### Crystals that contain sulfur: calculated mean nearest-neighbour distance, density and net spin moment per atom

For 10 crystals that contain sulfur, we calculated the mean nearest-neighbour distance, density and net spin moment per atom with PBEsol, using VASP 6.6.1. The results are collected in the table below. Only the mean atomic mass is not a computed quantity here, as it is determined by the formula.

```
crystal             mean nearest-neighbour distance (Å)  density (g/cm³)  mean atomic mass (u)  net moment per atom (μB)
GdNbS4 (C2/c)                                      2.44            4.967                    63                      1.17
Nd2CuS4 (I4/mmm)                                   2.48            5.664                    69                      0.85
CrNiTeS (P3m1)                                     2.45            7.005                    68                      0.56
TlFeNiTeS (C222_1)                                 2.47            7.838                    96                      0.41
CdFe4P4S (I4/mmm)                                  2.17            4.766                    49                      0.33
Ta5NbV2S12 (P321)                                  2.41            7.262                    74                      0.20
Ti2NbVS8 (P2/m)                                    2.36            3.877                    41                      0.09
Zr2HfVS8 (C222)                                    2.42            4.329                    56                      0.08
CdFeSeS (Cm)                                       2.35            5.103                    70                      0.00
CoCu2SiS4 (I-42m)                                  2.20            4.208                    43                      0.00
```

- The net spin moment per atom and the mean nearest-neighbour distance broadly rise together: a larger net spin moment per atom usually goes with a larger mean nearest-neighbour distance.
- CdFe4P4S runs against this trend. Its net spin moment per atom is larger than that of Zr2HfVS8 (0.33 μB against 0.08 μB), yet its mean nearest-neighbour distance is smaller (2.17 Å against 2.42 Å).
- A mean net spin moment per atom of 0.12 μB is found for the 3 crystals that contain vanadium, compared with 0.47 μB for the rest.

Whether each of these crystals can actually be made is not shown by such calculations. Some of them are known only on paper.